Calculated Fermi velocity, density of states near the Fermi level, volume per atom and density for crystals of two elements

The table below lists the Fermi velocity, density of states near the Fermi level, volume per atom and density of 9 crystals of two elements, all calculated with rVV10 in Quantum ESPRESSO 7.5.

| crystal | mean Fermi velocity (×10⁵ m/s) | DOS within 0.2 eV of the Fermi level (states/eV per atom) | volume per atom (Å³) | density (g/cm³) |
|---|---|---|---|---|
| ZnAu (CsCl type) | 14.47 | 0.250 | 16.5 | 13.173 |
| Al2Cu (CdI2 type) | 9.63 | 0.274 | 14.8 | 4.402 |
| TaC (rock salt) | 9.51 | 0.318 | 11.4 | 14.074 |
| Mg2Ni (antifluorite) | 7.58 | 0.396 | 19.3 | 3.080 |
| TaC (P6_3/mmc) | 6.13 | 0.431 | 13.4 | 11.950 |
| CaSi2 (fluorite) | 5.43 | 0.410 | 24.8 | 2.146 |
| SiTe2 (CdI2 type) | 4.98 | 0.527 | 28.7 | 5.458 |
| GaRu (CsCl type) | 4.44 | 0.984 | 14.1 | 10.060 |
| VPt (Pmma) | 2.99 | 1.063 | 14.5 | 14.046 |

The density of states near the Fermi level and the Fermi velocity broadly move in opposite directions: a higher density of states near the Fermi level usually comes with a lower Fermi velocity. TaC (P6_3/mmc) and CaSi2 run against this tendency. Although the density of states near the Fermi level of TaC (P6_3/mmc) is higher, 0.431 states/eV per atom as against 0.410 states/eV per atom, its Fermi velocity (6.13 ×10⁵ m/s) is higher than that of CaSi2 (5.43 ×10⁵ m/s). Of all the crystals listed, ZnAu has the highest Fermi velocity (14.47 ×10⁵ m/s) and VPt the lowest (2.99 ×10⁵ m/s).